Band gap, effective electron mass and elastic constant C12 in crystals of space group P3m1 that contain sulfur

I ran PBE+D3(BJ) calculations in VASP 6.6.1 for 13 crystals of space group P3m1 that contain sulfur, and the table collects the resulting band gap, effective electron mass and elastic constant C12.

| crystal | band gap (eV) | electron mass (mₑ) | C12 (GPa) |
|---|---|---|---|
| SiSeS | 0.589 | 0.3 | 41.50 |
| ZrPtS4 | 0.382 | 0.6 | 41.28 |
| GeSn3Se4S4 | 0.487 | 0.5 | 33.20 |
| Sn3SeS5 | 0.772 | 0.4 | 32.25 |
| ZrHfSn2S8 | 0.940 | 0.6 | 30.20 |
| HfSn3Se6S2 | 0.563 | 0.5 | 28.32 |
| Al4SeS3 | 1.294 | 0.5 | 28.32 |
| Hf3SeS5 | 0.442 | 0.5 | 26.82 |
| Zr2HfSeS5 | 0.333 | 0.6 | 26.58 |
| Zr3SeS5 | 0.348 | 0.6 | 26.40 |
| Ga3InSeS3 | 1.109 | 0.2 | 25.94 |
| ZrHfSe2S2 | 0.446 | 0.5 | 25.56 |
| In4SeS3 | 0.668 | 0.1 | 23.34 |

I looked for a link between the elastic constant C12 and the effective electron mass in these crystals and did not find a clear one. The elastic constants C12 range from 23.34 GPa for In4SeS3 up to 41.50 GPa for SiSeS. The elastic constant C12 barely separates Zr3SeS5 (26.40 GPa) from Ga3InSeS3 (25.94 GPa). The effective electron mass does, at 0.6 mₑ against 0.2 mₑ.